Change in volume per atom, distance to the site's neighbours and density of states near the Fermi level of point defects in crystals that contain sulfur

We consider 8 point defects in crystals that contain sulfur. Their change in volume per atom, distance to the site's neighbours and density of states near the Fermi level were calculated with VASP at the PBEsol level and are listed below.

| crystal | crystal structure | defect | change in volume (%) | mean distance to neighbours (Å) | DOS within 0.4 eV of the Fermi level (states/eV per atom) |
|---|---|---|---|---|---|
| NiS | NiAs type | 5.56% Cu | 0.7 | 2.42 | 0.7 |
| Co5NiS8 | F-43m | Au-doped, cell of 56 atoms | 1.4 | 2.33 | 0.6 |
| Co3Sn2S2 | R-3m | Bi-doped, cell of 28 atoms | 1.3 | 2.75 | 0.6 |
| Co2NiS4 | spinel | Ge-doped, cell of 28 atoms | 2.7 | 2.36 | 0.6 |
| Ti3NiS6 | R-3 | 16.7% Pt | 1.8 | 2.43 | 0.5 |
| Cu3SbS4 | I-42m | As-doped, cell of 32 atoms | −1.3 | 2.32 | 0.3 |
| CuS | P6_3/mmc | 4.17% Ag | 1.0 | 2.32 | 0.3 |
| TaBiSN2 | P-6m2 | Pb-doped, cell of 30 atoms | 0.2 | 2.48 | 0.2 |

With distance to the site's neighbours values of 2.33 Å and 2.32 Å, Au-doped Co5NiS8 and As-doped Cu3SbS4 are close in this respect. Their densities of states near the Fermi level, 0.6 states/eV per atom and 0.3 states/eV per atom, are not. Sorting the crystals by distance to the site's neighbours gives no recognizable order in the density of states near the Fermi level.